### Table of maximum atomic spin moment and maximum gap near the Fermi level for point defects in crystals that contain gallium

Using SIESTA with PBEsol+D3(BJ), we computed the maximum atomic spin moment and maximum gap near the Fermi level of 8 point defects in crystals that contain gallium. The results are listed in the table. For the geometry, structures that had previously been relaxed with PBEsol were used.

```
crystal     crystal structure                                      defect  max. spin moment of an atom (μB)  max. gap near the Fermi level (eV)
Al4Ga4AsP7               P3m1  Al vacancy (site 2 of 4), cell of 47 atoms                              0.49                                0.87
GaN               zinc blende            N interstitial, cell of 33 atoms                              0.40                                1.15
Al3GaIn2N6                 Cm                   C-doped, cell of 36 atoms                              0.38                                1.38
AlGaO3                    R32                Al vacancy, cell of 39 atoms                              0.37                                3.74
GaAlN2                 Pmn2_1                   O-doped, cell of 32 atoms                              0.30                                2.16
LiGaSe2                Pna2_1                   I-doped, cell of 32 atoms                              0.26                                1.87
GaCuI4                    I-4                Ga vacancy, cell of 29 atoms                              0.20                                1.38
Cs2LiGaF6               P-3m1                Cs vacancy, cell of 29 atoms                              0.06                                6.52
```

The maximum gap near the Fermi level ranged from 0.87 eV for the Al vacancy in Al4Ga4AsP7 to 6.52 eV for the Cs vacancy in Cs2LiGaF6. I found that a larger maximum gap near the Fermi level usually went together with a smaller maximum atomic spin moment. This did not hold for the Al vacancy in AlGaO3 and the Ga vacancy in GaCuI4. The maximum gap near the Fermi level of the Al vacancy in AlGaO3 was larger, 3.74 eV against 1.38 eV, yet its maximum atomic spin moment was larger, 0.37 μB against 0.20 μB.